Calculated defect formation energy, maximum shift of a host atom and outward shift of the neighbours of zinc vacancies

The table lists the defect formation energy, maximum shift of a host atom and outward shift of the neighbours of 6 zinc vacancies. All values come from calculations with SevenNet-l3i5 in SevenNet.

```
crystal   crystal structure                                                                                       defect  defect formation energy (eV)  max. shift of a host atom (Å)  mean outward shift of neighbours (Å)
MgZnO2                P-4m2                                                                 Zn vacancy, cell of 31 atoms                           5.6                          0.251                                  0.25
MgZn3O4                P3m1                                                   Zn vacancy (site 1 of 3), cell of 31 atoms                           5.5                          0.292                                  0.22
MgZn5O6                  R3                                                   Zn vacancy (site 3 of 3), cell of 23 atoms                           5.3                          0.615                                  0.38
Zn2SeS                 P3m1  Zn vacancy (next to 1 S and 3 Se), −3% biaxial strain in the (0001) plane, cell of 35 atoms                           2.6                          0.351                                 −0.26
ZnS                     R3m                                                   Zn vacancy (site 1 of 5), cell of 29 atoms                           2.3                          0.084                                 −0.06
Zn3Te2Se             Cmc2_1                                                   Zn vacancy (site 1 of 3), cell of 23 atoms                           1.7                          0.269                                 −0.25
```

The Zn vacancy in MgZn5O6 shows the largest maximum shift of a host atom in the table, at 0.615 Å, while the Zn vacancy in ZnS shows the smallest maximum shift of a host atom, at 0.084 Å. No clear pattern connects the maximum shifts of a host atom in this table with the outward shifts of the neighbours. These energies describe neutral defects. The pure elements serve as the source and sink for exchanged atoms.